For 8 crystals that contain oxygen, the table gives the band gaps as calculated with PBE in GPAW. We use crystal structures that were previously relaxed with PBEsol. The calculations do not produce the mean atomic mass, which follows from the chemical formula. PBE usually underestimates band gaps relative to measurement.

```
crystal	structure	mean atomic mass (u)	band gap (eV)
CaLi2Ta2O7	I4/mmm	43.99	2.18
Zr2TiNbO8	I-4	37.60	0.00
Sc3AlO6	R3	25.78	4.41
ZrCdO3	R3c	50.33	2.68
CeZr3O8	Amm2	45.15	2.06
HfSnO4	P2_12_12	60.20	3.15
Cu2O	Pn-3m	47.70	0.61
Li2TaNbO6	Pmm2	38.37	1.91
```

Sc3AlO6 has the largest band gap in the table (4.41 eV), and Zr2TiNbO8 has the smallest band gap (0.00 eV). No consistent trend links the band gap to the mean atomic mass among the crystals listed.